### Table of volume per atom, bulk modulus, density and Young's modulus for crystals of space group P2/m

The table lists the calculated volume per atom, bulk modulus, density and Young's modulus of 15 crystals of space group P2/m, obtained with PET-OMat-S in UPET 0.3.1.

```
crystal     volume per atom (Å³)  bulk modulus (GPa)  density (g/cm³)  Young's modulus (GPa)
WMo3N4                      10.1                 348             10.9                    541
HfTi2NbN4                   10.5                 263              8.4                    348
Hf2TiCrN4                   10.5                 226             10.1                    336
Zr6HfVN8                    11.7                 237              7.9                    328
Y4Sc3GaN8                   13.0                 164              5.4                    252
YScGaInN4                   12.5                 159              6.2                    248
FeCoNiPt                    12.5                 193             12.3                    233
TaNbRu2                     16.1                 232             12.3                    217
MnFe3                       11.2                 172              8.3                    209
Ni4Hg3Sn3                   18.3                  94             10.8                     88
Li2TiNiS4                   15.9                  53              3.2                     79
CaY2Se4                     28.8                  40              4.4                     64
NiSbTe4                     27.4                  39              7.0                     37
SrZrZn4Sb4                  25.5                  50              6.0                     36
GeBiSbTe4                   31.1                  34              7.0                     34
```

Bulk modulus and Young's modulus tend to rise together, a higher bulk modulus mostly going with a higher Young's modulus. TaNbRu2 departs from this: its bulk modulus is higher than that of Y4Sc3GaN8 (232 GPa against 164 GPa), yet its Young's modulus is lower (217 GPa against 252 GPa).

A second deviation occurs between MnFe3 and YScGaInN4, where the higher bulk modulus belongs to MnFe3 (172 GPa against 159 GPa) but the Young's modulus of MnFe3, 209 GPa, is lower than that of YScGaInN4, 248 GPa. For the 6 crystals that contain nitrogen, the mean Young's modulus is 342 GPa, against 111 GPa for the others. The Young's modulus ranges from 34 GPa for GeBiSbTe4 to 541 GPa for WMo3N4.